Values of defect formation energy and outward shift of the neighbours in point defects in crystals that contain silicon

Below are calculated defect formation energy and outward shift of the neighbours for 8 point defects in crystals that contain silicon. The values come from PBE calculations run in Quantum ESPRESSO 7.5.

\begin{tabular}{lrrrr}
\hline
crystal & crystal structure & defect & defect formation energy (eV) & mean outward shift of neighbours (Å) \\
\hline
Si3Ge4Sn & R3m & Ge vacancy (site 8 of 8), cell of 47 atoms & 0.07 & -0.48 \\
W2SiGe & Pmm2 & W vacancy (next to 4 Ge and 2 Si), cell of 31 atoms & 1.35 & -0.13 \\
CoSi & P2\_13 & Si vacancy, cell of 31 atoms & 1.38 & -0.02 \\
Si2Ge5Sn & R3m & Ge vacancy (site 4 of 5), cell of 31 atoms & 2.38 & -0.31 \\
SiC & P3m1 & C vacancy (site 2 of 3), cell of 23 atoms & 2.87 & 0.26 \\
ZrPtSi & Pnma & Pt vacancy, cell of 23 atoms & 3.05 & -0.08 \\
MoSiGe & I4mm & Ge-on-Mo antisite, cell of 27 atoms & 4.54 & 0.07 \\
Ti4ZnSiC2 & P-6m2 & Ti vacancy (site 1 of 2), cell of 31 atoms & 5.18 & 0.08 \\
\hline
\end{tabular}

Where the defect formation energy is higher, the outward shift of the neighbours is usually larger too. The trend does not hold for the Ge-on-Mo antisite in MoSiGe compared with the C vacancy in SiC. With a defect formation energy of 4.54 eV against 2.87 eV, the Ge-on-Mo antisite in MoSiGe still has the smaller outward shift of the neighbours, 0.07 Å against 0.26 Å. In the table, the Ge vacancy in Si3Ge4Sn has the smallest outward shift of the neighbours, -0.48 Å, and the C vacancy in SiC the largest, 0.26 Å. Crystals that contain germanium, 4 in total, average -0.21 Å in outward shift of the neighbours. The remaining crystals average 0.06 Å. The defects are neutral, and their energies are for atoms exchanged with the pure elements.